## Density of states near the Fermi level and work function of films with (100) faces

The values of density of states near the Fermi level and work function below were calculated, not measured. They cover 9 films with (100) faces and were obtained with PBEsol in VASP 6.6.1.

```
crystal         crystal structure    film  DOS within 0.2 eV of the Fermi level (states/eV per atom)  work function (eV)
TiCrO4(100)                  Cmmm  12.7 Å                                                      0.378               6.330
HfWO4(100)                   Cmmm  10.1 Å                                                      0.437               4.822
NiCu2Sn(100)               Pmn2_1   8.5 Å                                                      0.487               4.671
SrNi2Ge2(100)              I4/mmm   4.1 Å                                                      0.639               3.681
Hf4CN(100)                   Cmmm   7.5 Å                                                      0.794               3.676
Ni6SiSe2(100)                I4mm   7.1 Å                                                      0.875               4.814
CaLi2(100)                 I4/mmm   5.7 Å                                                      0.996               2.933
MgSc2V2Cd(100)               Cmmm   7.6 Å                                                      1.327               3.408
CePt2Si2(100)              P4/nmm   4.2 Å                                                      1.716               4.307
```

The work function ranges from 2.933 eV for CaLi2(100) to 6.330 eV for TiCrO4(100). Crystals with a larger work function mostly have a lower density of states near the Fermi level. The tendency does not hold for Ni6SiSe2(100) and SrNi2Ge2(100). Ni6SiSe2(100) has a larger work function (4.814 eV vs. 3.681 eV). Its density of states near the Fermi level is nonetheless higher (0.875 states/eV per atom vs. 0.639 states/eV per atom). CePt2Si2(100) likewise runs against the tendency when compared with Hf4CN(100). The work function of CePt2Si2(100) is 4.307 eV, which is larger than the 3.676 eV of Hf4CN(100). Its density of states near the Fermi level, however, is 1.716 states/eV per atom and thus higher than 0.794 states/eV per atom.